### Poisson's ratio, elastic constant C44, minimum optical phonon frequency and maximum zone-centre phonon frequency without LO shift for a set of crystals of space group Fm-3m

Listed here are the Poisson's ratio, elastic constant C44, minimum optical phonon frequency and maximum zone-centre phonon frequency without LO shift of 7 crystals of space group Fm-3m, as obtained from PW91 calculations run in VASP.

| crystal | Poisson's ratio | C44 (GPa) | min. optical phonon at Γ (cm⁻¹) | max. phonon at Γ, no LO shift (cm⁻¹) |
|---|---|---|---|---|
| SrCaSn2O6 | 0.256 | 76.5 | -219 | 813.70 |
| SrSn2PbO6 | 0.260 | 79.7 | -185 | 786.52 |
| Li3Zn | 0.334 | 21.1 | 179 | 364.33 |
| Li3Au | 0.366 | 26.6 | 159 | 361.79 |
| Li3Ag | 0.364 | 20.4 | 159 | 349.23 |
| Li3Cd | 0.335 | 20.1 | 172 | 339.50 |
| YCd3 | 0.337 | 34.7 | 91 | 147.77 |

No crystal in the table exceeds the Poisson's ratio of Li3Au, which is 0.366, and none falls below that of SrCaSn2O6, which is 0.256. On the whole, a higher maximum zone-centre phonon frequency without LO shift goes together with a lower Poisson's ratio in this table. One exception is Li3Au. Its maximum zone-centre phonon frequency without LO shift is higher than that of Li3Cd (361.79 cm⁻¹ against 339.50 cm⁻¹), and still its Poisson's ratio, at 0.366, is higher than that of Li3Cd, at 0.335. The mean Poisson's ratio is 0.350 for the 4 crystals that contain lithium and 0.284 for all others. Negative entries in the table of phonon frequencies are imaginary frequencies written with a minus sign. Where such an entry appears, the structure is not stable in the form given.